### Table of distance to the site's neighbours, maximum atomic spin moment, gap between filled and empty levels and change in volume per atom for point defects in crystals that contain oxygen

This table covers 12 point defects in crystals that contain oxygen. It gives their distance to the site's neighbours, maximum atomic spin moment, gap between filled and empty levels and change in volume per atom, calculated with r2SCAN. The program was VASP 6.6.1.

```
crystal	crystal structure	defect	mean distance to neighbours (Å)	max. spin moment of an atom (μB)	gap between filled and empty levels (eV)	change in volume (%)
LaScSi2O7	C2	4.76% N	1.71	0.573	1.87	0.92
SiGeN2O	Cm	Al-doped, cell of 35 atoms	1.81	0.213	0.02	1.90
GeSn3O8	Cmmm	V-doped, cell of 24 atoms	1.96	1.010	1.03	-2.46
MnAl2O4	spinel	Cu-doped, cell of 28 atoms	1.98	4.414	0.00	-1.20
ZnCdO2	Cm	12.5% Cu	1.99	0.649	0.06	-2.30
MgZn2Cd3O6	P3m1	16.7% Cu	2.02	0.695	0.00	-0.18
MgO2	Pa-3	Sc-doped, cell of 48 atoms	2.11	0.148	0.00	1.46
LiGaO2	R-3m	N-doped, cell of 28 atoms	2.12	0.529	1.26	0.87
YAlO3	Pnma	4.17% P	2.21	0.331	1.09	4.43
In2O3	R-3c	8.33% N	2.24	0.569	1.00	1.01
Sc2TaNbO8	P2	Cd-doped, cell of 24 atoms	2.25	0.145	0.00	2.39
ZrO2	P4_2/nmc	6.25% P	2.39	0.288	0.79	8.55
```

The gap between filled and empty levels does not predict the maximum atomic spin moment here. No clear tendency is visible.